## The maximum gap near the Fermi level and substitution energy of indium-doped crystals

Here are the maximum gap near the Fermi level and substitution energy I calculated for 9 indium-doped crystals, using LDA as implemented in CP2K.

```
crystal      crystal structure                                                               defect  max. gap near the Fermi level (eV)  substitution energy (eV)
Si3Ge3N8                    C2                                           In-doped, cell of 28 atoms                               2.943                     2.886
TiO2                  P4_2/mnm  In-doped, +1.2% biaxial strain in the (001) plane, cell of 24 atoms                               1.884                     6.634
ZnS                zinc blende                                           In-doped, cell of 32 atoms                               1.624                     2.016
Al2Ga3As2P3                R3m                                           In-doped, cell of 30 atoms                               1.014                     0.520
CdH2O2                   P-3m1   In-doped, +1% biaxial strain in the (0001) plane, cell of 30 atoms                               1.014                    -0.303
MgCdS2                    R-3m                                           In-doped, cell of 28 atoms                               0.946                     0.237
MgSnAsP             I2_12_12_1                                           In-doped, cell of 32 atoms                               0.937                     0.608
Y2CdS4                  spinel                                           In-doped, cell of 28 atoms                               0.579                     0.275
GaAgTe2                  I-42d                                           In-doped, cell of 32 atoms                               0.218                     0.049
```

The substitution energy follows the maximum gap near the Fermi level fairly well, in the sense that crystals whose maximum gap near the Fermi level is larger mostly have a higher substitution energy too. In-doped CdH2O2 and In-doped Y2CdS4 go against the trend. With a maximum gap near the Fermi level of 1.014 eV, In-doped CdH2O2 lies above In-doped Y2CdS4 at 0.579 eV, while its substitution energy is lower, at -0.303 eV against 0.275 eV.

The defects are all neutral, and their energies refer to atoms exchanged with the pure elements.